Crystals of space group Cmmm, computed maximum atomic spin moment and volume per atom

For 13 crystals of space group Cmmm, maximum atomic spin moment and volume per atom were calculated with PBE, using VASP 6.6.1. The results are tabulated below.

| crystal | max. spin moment of an atom (μB) | volume per atom (Å³) |
|---|---|---|
| AlCoCu2 | 1.4 | 12.3 |
| VMn2Al4 | 1.8 | 14.4 |
| Fe2Ni3Pt3 | 3.1 | 13.1 |
| MgNiF4 | 1.7 | 11.4 |
| Sc5V2C7 | 0.0 | 12.3 |
| Zr4Co13C4 | 0.8 | 11.9 |
| NbVS4 | 0.8 | 19.1 |
| La9Y2In9Fe4 | 1.9 | 26.9 |
| MnFe7 | 2.2 | 11.3 |
| VMnGa5 | 2.5 | 15.3 |
| Fe3Co2NiSn6 | 2.1 | 17.7 |
| Fe5NiPt2 | 2.8 | 12.9 |
| Fe5Pt2Os | 2.7 | 13.0 |

Volume per atom ranges from 11.3 Å³ for MnFe7 to 26.9 Å³ for La9Y2In9Fe4. Volume per atom and maximum atomic spin moment show no clear relation in this table.